# Results for crystals of space group P4/mmm: Young's modulus, elastic constant C44, Debye temperature and minimum optical phonon frequency

Using UPET 0.3.1 with PET-OMat-S, I calculated the Young's modulus, elastic constant C44, Debye temperature and minimum optical phonon frequency of 15 crystals of space group P4/mmm, as listed below.

<table>
<tr><th>crystal</th><th>Young's modulus (GPa)</th><th>C44 (GPa)</th><th>elastic Debye temperature (K)</th><th>min. optical phonon at Γ (cm⁻¹)</th></tr>
<tr><td>NbCo2Ru</td><td>293.30</td><td>151</td><td>478.56</td><td>154</td></tr>
<tr><td>BaZrAl2O6</td><td>284.59</td><td>132</td><td>662.62</td><td>-256</td></tr>
<tr><td>Co5NiCu2</td><td>201.16</td><td>118</td><td>436.78</td><td>75</td></tr>
<tr><td>Mn3Fe13</td><td>209.60</td><td>109</td><td>468.83</td><td>155</td></tr>
<tr><td>FeCoPd2</td><td>198.89</td><td>103</td><td>386.77</td><td>117</td></tr>
<tr><td>ZrAlC2</td><td>270.98</td><td>94</td><td>674.83</td><td>184</td></tr>
<tr><td>NiCu6Pt</td><td>154.19</td><td>90</td><td>334.76</td><td>102</td></tr>
<tr><td>TiRh2W</td><td>219.55</td><td>79</td><td>352.25</td><td>104</td></tr>
<tr><td>Ta4Co4NiRu</td><td>161.20</td><td>74</td><td>293.19</td><td>53</td></tr>
<tr><td>W2TeO9</td><td>317.38</td><td>73</td><td>621.75</td><td>35</td></tr>
<tr><td>CoRuSi4</td><td>122.93</td><td>73</td><td>402.47</td><td>145</td></tr>
<tr><td>CoNiB2</td><td>147.58</td><td>60</td><td>451.63</td><td>-70</td></tr>
<tr><td>YAlAs2</td><td>93.94</td><td>21</td><td>320.25</td><td>-63</td></tr>
<tr><td>Li2IBr</td><td>34.41</td><td>16</td><td>219.11</td><td>-91</td></tr>
<tr><td>Nb3W</td><td>59.44</td><td>10</td><td>178.85</td><td>134</td></tr>
</table>

ZrAlC2 had the highest Debye temperature in the table (674.83 K), and Nb3W had the lowest Debye temperature (178.85 K). Crystals with a higher Debye temperature mostly had a higher Young's modulus as well.

CoNiB2 and TiRh2W did not fit this. The Debye temperature of CoNiB2 was higher (451.63 K against 352.25 K), but its Young's modulus was lower, 147.58 GPa against 219.55 GPa. Another exception was CoRuSi4. Its Debye temperature of 402.47 K was higher than the 293.19 K of Ta4Co4NiRu, but its Young's modulus, 122.93 GPa, was lower than the 161.20 GPa of Ta4Co4NiRu. The 3 crystals that contain aluminium had a mean Debye temperature of 552.57 K, against 385.41 K for the rest. Any phonon frequency listed as negative was really an imaginary frequency, and that told us the structure was not stable in this form.